This table reports the elastic constant C11, elastic constant C12, lattice parameter a and density of 7 crystals of the CsCl type that contain silver, calculated with SevenNet-0 using SevenNet.

| crystal | C11 (GPa) | C12 (GPa) | a (Å) | density (g/cm³) |
|---|---|---|---|---|
| NaAg | 18.23 | 25.62 | 3.5615 | 4.810 |
| MgAg | 62.84 | 57.22 | 3.3399 | 5.891 |
| ZnAg | 83.58 | 89.99 | 3.1938 | 8.830 |
| ScAg | 84.25 | 71.50 | 3.4455 | 6.204 |
| GdAg | 77.32 | 58.34 | 3.6827 | 8.815 |
| LiAg | 41.93 | 39.52 | 3.1842 | 5.905 |
| CdAg | 58.98 | 73.65 | 3.4003 | 9.304 |

Crystals with a higher elastic constant C12 tend to have a higher density as well. An exception is MgAg: its elastic constant C12 (57.22 GPa) is higher than that of LiAg (39.52 GPa), yet its density, 5.891 g/cm³, is lower than that of LiAg (5.905 g/cm³). Despite nearly equal elastic constant C12 (57.22 GPa for MgAg, 58.34 GPa for GdAg), these two crystals differ clearly in density (5.891 g/cm³ and 8.815 g/cm³).